To get a feel for how such data can be read, we start from a table of 14 crystals of two elements. Their density and mean nearest-neighbour distance were calculated with r2SCAN+D3(BJ) in GPAW. The values of mean atomic mass are not outcomes of the calculations but follow from the formula of each crystal.

```
crystal             mean atomic mass (u)  density (g/cm³)  mean nearest-neighbour distance (Å)
HgTe (rock salt)                   164.1            9.814                               3.0280
AlSb (I-4m2)                        74.4            5.427                               2.8061
GaSe (P6_3mc)                       74.3            5.038                               2.4443
CuS2 (R-3m)                         42.6            4.418                               2.3302
CsBr (CsCl type)                   106.4            4.484                               3.7129
BiI (CsCl type)                    167.9            8.642                               3.4738
ZnS (rock salt)                     48.7            5.083                               2.5154
HgO (Pnma)                         108.3           11.149                               2.0520
CuS (P6_3/mmc)                      47.8            4.784                               2.1816
BN (zinc blende)                    12.4            3.532                               1.5591
HCl (Cmc2_1)                        18.2            1.747                               1.3094
K2S (antifluorite)                  36.8            1.867                               3.1696
Li3P (Fm-3m)                        12.9            1.696                               2.5444
Li3Ag (Fm-3m)                       32.2            3.325                               2.7533
```

- Reading down the column, we find that the density is highest for HgO, at 11.149 g/cm³, and lowest for Li3P, at 1.696 g/cm³.
- There is a clear trend between the mean atomic mass and the density. On the whole, the crystals with a higher mean atomic mass also show a higher density.
- The comparison of CsBr with ZnS goes against the trend. Although CsBr has the higher mean atomic mass of the two, 106.4 u rather than 48.7 u, its density is lower: 4.484 g/cm³ against 5.083 g/cm³.
- The heavier atoms of CsBr would, on their own, make it denser than ZnS. They are, however, spread over more space, 39.4 Å³ per atom compared with 15.9 Å³, and since density is mean atomic mass over volume per atom, this is why CsBr ends up the less dense crystal.